We used CP2K 2026.2 with LDA to calculate the band gap and maximum atomic spin moment of 6 crystals with the cubic perovskite structure, and the table summarizes what came out. The crystal structures had been relaxed beforehand with PBE. The mean atomic mass is not a result of the calculations but follows directly from the formula.

```
crystal,band gap (eV),mean atomic mass (u),max. spin moment of an atom (μB)
CsMnF3,1.886,48.97,4.91
RbMnF3,1.370,39.48,4.89
KMnF3,1.092,30.21,4.89
MnTlF3,1.067,63.26,4.89
NaMnF3,0.000,26.98,4.88
LaCrO3,0.000,47.78,2.81
```

At one end of the range sits CsMnF3, whose maximum atomic spin moment is 4.91 μB, and at the other end sits LaCrO3, with 2.81 μB. There is a general tendency for the maximum atomic spin moment to be larger where the band gap is larger.